Here we summarize G0W0@PBE calculations in VASP of the minimum direct gaps for 12 crystals that contain tungsten. Structure relaxation had been done separately, with r2SCAN+D3(BJ). Note that the mean atomic mass comes from the formula alone, not from the calculations.

| crystal | structure | mean atomic mass (u) | minimum direct gap (eV) |
|---|---|---|---|
| W3MoTe2Se6 | Pmm2 | 115 | 1.288 |
| W2Mo2Te5S3 | Pm | 108 | 1.429 |
| WMoSe3S | Pm | 91 | 1.577 |
| WTeSe | P-3m1 | 130 | 1.635 |
| WTeSe | P6_3mc | 130 | 1.642 |
| WMoSe3S | P2_1/m | 91 | 1.655 |
| W2SeS3 | Pmm2 | 90 | 1.757 |
| W4Se3S5 | Pm | 94 | 1.774 |
| WTeS | P6_3mc | 114 | 1.884 |
| W2SeS3 | P2_1/m | 90 | 1.887 |
| WMo3Se2S6 | Pm | 68 | 1.906 |
| WMoSeS3 | Cm | 76 | 2.135 |

The minimum direct gap and the mean atomic mass tend to move in opposite directions, so a larger minimum direct gap usually comes with a lower mean atomic mass. Compare WTeS and WMoSe3S (Pm). The minimum direct gap is larger for WTeS (1.884 eV against 1.577 eV), but the mean atomic mass of WTeS is higher (114 u against 91 u), contrary to the trend. A second exception is WTeSe (P6_3mc) against W2Mo2Te5S3: WTeSe (P6_3mc) has the larger minimum direct gap (1.642 eV against 1.429 eV), yet its mean atomic mass of 130 u is higher than the 108 u of W2Mo2Te5S3. Crystals that contain sulfur, 9 in this table, average 1.778 eV in minimum direct gap, while the others average 1.522 eV. For WTeS and WMo3Se2S6, the minimum direct gap hardly differs (1.884 eV against 1.906 eV), whereas the mean atomic mass does (114 u against 68 u). Keep in mind that such calculations say nothing about whether every one of these crystals can be made, and some are known only from theory.